This table holds the distance to the site's neighbours and change in volume per atom for 11 point defects in crystals that contain palladium. None of it is measured: the numbers were computed with PET-OMAD-S, using UPET.

| crystal | crystal structure | defect | mean distance to neighbours (Å) | change in volume (%) |
|---|---|---|---|---|
| Al3Pd2 | P-3m1 | Zn-doped, cell of 30 atoms | 2.5794 | -0.055 |
| TiPd3 | P6_3/mmc | 8.33% Au | 2.7585 | 1.133 |
| Li2CdPd | Heusler | 25% In | 2.6884 | 0.353 |
| PdRuSi4 | R-3m | 3.57% As | 2.7153 | 0.720 |
| Ti2Pd3 | Cmcm | 8.33% Ag | 2.8315 | 0.929 |
| PdSe2 | Pa-3 | I-doped, cell of 24 atoms | 2.7847 | 1.814 |
| GaNiPdAs | Pmn2_1 | Ag-doped, cell of 32 atoms | 2.7062 | 0.784 |
| ZrPdSn | half-Heusler | P-doped, cell of 24 atoms | 2.6147 | -1.777 |
| Cu2AuPd6Sn3 | Pmmm | 25% Ga | 2.8083 | 1.429 |
| Y3Pd4 | R-3 | 12.5% Au | 2.9622 | 1.147 |
| HfPd2 | I4/mmm | 20% Y, +2.4% biaxial strain in the (001) plane | 2.9436 | 1.367 |

There is a rough trend in the table: a larger change in volume per atom mostly comes with a larger distance to the site's neighbours. An exception to watch for is I-doped PdSe2. Its change in volume per atom of 1.814 % is above the 1.147 % of Y3Pd4 with 12.5% Au, and still its distance to the site's neighbours (2.7847 Å) is smaller than that of Y3Pd4 with 12.5% Au (2.9622 Å).